The volume per atom, density and formation energy shown below were not measured but calculated, with LDA in GPAW 26.7.0, for 11 crystals that contain oxygen.

| crystal | structure | volume per atom (Å³) | density (g/cm³) | formation energy (eV/atom) |
|---|---|---|---|---|
| Ta2O5 | I4/mmm | 18.32 | 5.72 | -2.989 |
| SrO | rock salt | 16.34 | 5.26 | -3.067 |
| Ca2ScTaO6 | P4/mmm | 12.37 | 5.40 | -3.419 |
| Ca3ZnO4 | Pm-3m | 12.24 | 4.23 | -2.813 |
| Zn2SiO4 | I-42m | 11.80 | 4.48 | -2.281 |
| TiMnPb2O6 | P4/mmm | 11.27 | 9.04 | -2.119 |
| HfSnO4 | P2_1/m | 11.09 | 9.02 | -2.887 |
| Cu2SiO4 | I-42m | 10.69 | 4.87 | -1.600 |
| HfGeO4 | P-4m2 | 10.11 | 8.63 | -2.706 |
| RhO2 | fluorite | 9.31 | 8.02 | -0.842 |
| Si3SnO8 | C2/m | 8.67 | 5.28 | -2.723 |

- If we sort the table by volume per atom, Ta2O5 comes out on top with 18.32 Å³, and Si3SnO8 sits at the bottom with 8.67 Å³.
- In most cases, the crystal with the larger volume per atom of a pair is also the one whose formation energy is lower, so one property tends to fall as the other rises.
- We should not expect the rule to hold for every pair. For TiMnPb2O6 and Si3SnO8, the volume per atom values are 11.27 Å³ and 8.67 Å³, so TiMnPb2O6 has the larger one, but the formation energy values are -2.119 eV/atom and -2.723 eV/atom, and the formation energy of TiMnPb2O6 is higher.